**Debye temperature, Poisson's ratio, Young's modulus and formation energy for a set of crystals of space group Cm**

MACE calculations with MACE-MPA-0 gave the Debye temperature, Poisson's ratio, Young's modulus and formation energy of the 12 crystals of space group Cm in the table.

| crystal | elastic Debye temperature (K) | Poisson's ratio | Young's modulus (GPa) | formation energy (eV/atom) |
|---|---|---|---|---|
| GaIn4Sb4N | 194.49 | 0.325 | 50 | -0.0050 |
| In6As5P | 222.18 | 0.326 | 58 | -0.2438 |
| AlGa2In2Sb3As2 | 226.98 | 0.294 | 59 | -0.1958 |
| GaIn2AsP2 | 279.35 | 0.304 | 75 | -0.2733 |
| Al3In2As4N | 297.57 | 0.326 | 77 | -0.3354 |
| GaB5Sb5As | 332.57 | 0.316 | 109 | 0.3210 |
| ScAlIn4N6 | 413.80 | 0.307 | 140 | -0.4672 |
| CoNiCu | 414.96 | 0.315 | 183 | 0.0644 |
| Si7Ge5 | 417.88 | 0.263 | 112 | 0.0150 |
| AlGaPN | 467.96 | 0.305 | 122 | -0.5861 |
| Li4SiGeO6 | 600.03 | 0.243 | 116 | -2.3890 |
| TaMo2Si5Ge | 605.78 | 0.220 | 369 | -0.3999 |

Sorting by Young's modulus roughly sorts by Debye temperature as well, with higher Debye temperatures mostly among crystals of higher Young's modulus. Not every pair fits. Although the Young's modulus of CoNiCu is higher than that of Li4SiGeO6 (183 GPa, 116 GPa), its Debye temperature, 414.96 K, is lower than the 600.03 K of Li4SiGeO6.

The highest Debye temperature belongs to TaMo2Si5Ge, at 605.78 K, and the lowest Debye temperature to GaIn4Sb4N, at 194.49 K. Averaged over the 3 crystals that contain germanium, the Debye temperature is 541.23 K, against 316.65 K for the rest.